# Volumes per atom for a set of crystals of space group Pm-3m

Calculations with r2SCAN in VASP 6.6.1 were carried out for 14 crystals of space group Pm-3m, and the resulting volumes per atom are tabulated below. No calculation is needed for the mean atomic mass, which is determined by the formula of each crystal.

```
crystal,volume per atom (Å³),mean atomic mass (u)
B6As,10.3,19.97
Li3HS,10.8,10.78
TiO,11.2,31.93
Li3ClO,11.3,14.45
Ta4C3,12.4,108.55
V,14.3,50.94
Os,16.4,190.23
Ir,16.7,192.22
As,19.8,74.92
Ag,20.1,107.87
Cd,25.7,112.41
La3ScAs4,27.8,95.17
La,36.0,138.91
I,41.0,126.90
```

At one end of the range lies I, whose volume per atom of 41.0 Å³ is the largest in the table. At the other end lies B6As, with 10.3 Å³. As a rule, though not without exceptions, the volume per atom is larger for those crystals whose mean atomic mass is higher. If Os is compared with La3ScAs4, the tendency is seen to be reversed. The mean atomic mass of Os (190.23 u) is higher than that of La3ScAs4 (95.17 u), whereas its volume per atom (16.4 Å³) is smaller than that of La3ScAs4 (27.8 Å³).